## Heat capacity at 300 K, elastic constant C12 and estimated Vickers hardness for a set of crystals that contain tin

Each row of the table below is one of 8 crystals that contain tin. The columns give the heat capacity at 300 K, elastic constant C12 and estimated Vickers hardness, which we calculated with PET-OMAD-S in UPET.

```
crystal    structure  isobaric heat capacity at 300 K (J/(K·mol of atoms))  C12 (GPa)  estimated Vickers hardness (GPa)
SiSn7          P-43m                                                    24       35.2                              2.67
GeSn     zinc blende                                                    24       37.8                              3.83
Ge3Sn          P-4m2                                                    24       25.2                              4.32
Si3Sn5         P-43m                                                    23       40.4                              3.61
SiSn           P-6m2                                                    23       43.3                              4.48
Si5Sn           P3m1                                                    21       49.1                              5.73
Si7Sn            R3m                                                    21       51.3                              5.96
SnC         wurtzite                                                    19       82.0                             11.58
```

Looking down the estimated Vickers hardness column, we found the largest value for SnC (11.58 GPa) and the smallest for SiSn7 (2.67 GPa). When we sorted the crystals by heat capacity at 300 K, the estimated Vickers hardness mostly went the other way: where the heat capacity at 300 K was higher, the estimated Vickers hardness was usually lower. The trend breaks for Ge3Sn and Si3Sn5. Although the heat capacity at 300 K of Ge3Sn is higher (24 J/(K·mol of atoms), compared with 23 J/(K·mol of atoms) for Si3Sn5), the estimated Vickers hardness of Ge3Sn is higher (4.32 GPa, compared with 3.61 GPa).